### Calculated density and volume per atom of crystals with the bcc structure

Using RPBE as implemented in GPAW 26.7.0, the density and volume per atom of 7 crystals with the bcc structure were calculated. The results are shown below.

| crystal | density (g/cm³) | volume per atom (Å³) |
|---|---|---|
| W | 18.7 | 16.4 |
| Ta | 16.2 | 18.6 |
| Sn | 7.0 | 28.3 |
| In | 6.6 | 28.8 |
| Bi | 10.7 | 32.4 |
| Ba | 3.3 | 69.1 |
| K | 0.8 | 78.5 |

The volume per atom ranges from 16.4 Å³ for W to 78.5 Å³ for K. Taken as a whole, the table shows a tendency for the density to be lower in crystals whose volume per atom is larger. Not every pair follows the pattern. For Bi and Sn, the volumes per atom are 32.4 Å³ and 28.3 Å³, so Bi has the larger volume per atom, yet the densities are 10.7 g/cm³ and 7.0 g/cm³, and the density of Bi is the higher one. Density is the mean atomic mass divided by the volume per atom. For Bi the mean atomic mass is 209.0 u, and for Sn it is 118.7 u. The heavier atoms of Bi make it the denser crystal even though each atom takes up more room.

Volumes from RPBE tend to be a little larger than measured, which makes the densities slightly too low.